Here 11 oxygen-doped crystals appear with their maximum gap near the Fermi level and substitution energy, each computed with PBE using VASP 6.6.1.

| crystal | crystal structure | defect | max. gap near the Fermi level (eV) | substitution energy (eV) |
|---|---|---|---|---|
| YScAlN3 | P3m1 | O-doped, cell of 24 atoms | 0.418 | -2.88 |
| AsH4F | P6_3mc | O-doped, cell of 36 atoms | 2.884 | 1.46 |
| GaN | wurtzite | O-doped, cell of 36 atoms | 1.451 | -0.89 |
| MgF2 | P4_2/mnm | O-doped, +1.5% biaxial strain in the (001) plane, cell of 24 atoms | 4.528 | 3.87 |
| Ca2HN | P-3m1 | O-doped, cell of 36 atoms | 1.627 | -3.20 |
| Ge5SnN8 | R-3m | O-doped, cell of 28 atoms | 0.535 | -1.72 |
| Ca3PbF8 | Pm-3m | O-doped, cell of 24 atoms | 4.104 | 3.57 |
| TiPN3 | Amm2 | O-doped, cell of 30 atoms | 0.631 | -2.86 |
| P | – | O-doped, sheet, cell of 32 atoms | 0.765 | -0.48 |
| MgZnSi2N4 | P2_1 | O-doped, cell of 32 atoms | 2.888 | -0.08 |
| GaAlN2 | P-4m2 | O-doped, cell of 32 atoms | 2.319 | -0.75 |

Of all entries, O-doped MgF2 reaches the largest maximum gap near the Fermi level (4.528 eV), while O-doped YScAlN3 stays at the smallest (0.418 eV). In most pairs of crystals, the one with the higher substitution energy also has the larger maximum gap near the Fermi level. Compare O-doped Ge5SnN8 with O-doped Ca2HN: O-doped Ge5SnN8 has the higher substitution energy (-1.72 eV versus -3.20 eV) but the smaller maximum gap near the Fermi level (0.535 eV versus 1.627 eV). The 3 crystals that contain fluorine have a mean maximum gap near the Fermi level of 3.839 eV, the others one of 1.329 eV.